**Distance to the site's neighbours, change in volume per atom and substitution energy of point defects in crystals that contain gallium**

Below are 8 point defects in crystals that contain gallium. Their distance to the site's neighbours, change in volume per atom and substitution energy were calculated using PBEsol as implemented in VASP 6.6.1.

| crystal | crystal structure | defect | mean distance to neighbours (Å) | change in volume (%) | substitution energy (eV) |
|---|---|---|---|---|---|
| AlGa2In2Sb5 | Imm2 | Pb-doped, cell of 30 atoms | 2.94 | 2.531 | 0.98 |
| Al4Ga2As5P | Cm | Sn-doped, cell of 36 atoms | 2.58 | 1.436 | 2.15 |
| Ga3Sb2As | Imm2 | In-doped, cell of 30 atoms | 2.72 | 1.405 | 0.14 |
| GaAlP2 | P-4m2 | Se-doped, cell of 32 atoms | 2.53 | 0.615 | 0.59 |
| GaInAsP | R3m | Si-doped, cell of 32 atoms | 2.40 | −0.454 | 1.18 |
| AlGaIn2Sb4 | R3m | Zn-doped, cell of 32 atoms | 2.64 | −0.639 | 0.33 |
| ScGaBi2O6 | R3 | Cd-doped, cell of 40 atoms | 2.41 | −1.359 | 1.74 |
| GaInAs2 | R3m | C-doped, cell of 28 atoms | 2.14 | −4.559 | 2.51 |

Of these crystals, C-doped GaInAs2 has the highest substitution energy, at 2.51 eV, whilst In-doped Ga3Sb2As has the lowest substitution energy, at 0.14 eV. In most cases a crystal with a higher substitution energy has a smaller distance to the site's neighbours.

The tendency does not hold for Pb-doped AlGa2In2Sb5 against Zn-doped AlGaIn2Sb4: the substitution energy is higher for Pb-doped AlGa2In2Sb5 (0.98 eV against 0.33 eV), whereas its distance to the site's neighbours is larger (2.94 Å against 2.64 Å). Averaged over the 3 crystals that contain antimony, the substitution energy is 0.48 eV. For the others it is 1.63 eV.

The defects are neutral, and their energies are for atoms exchanged with the pure elements.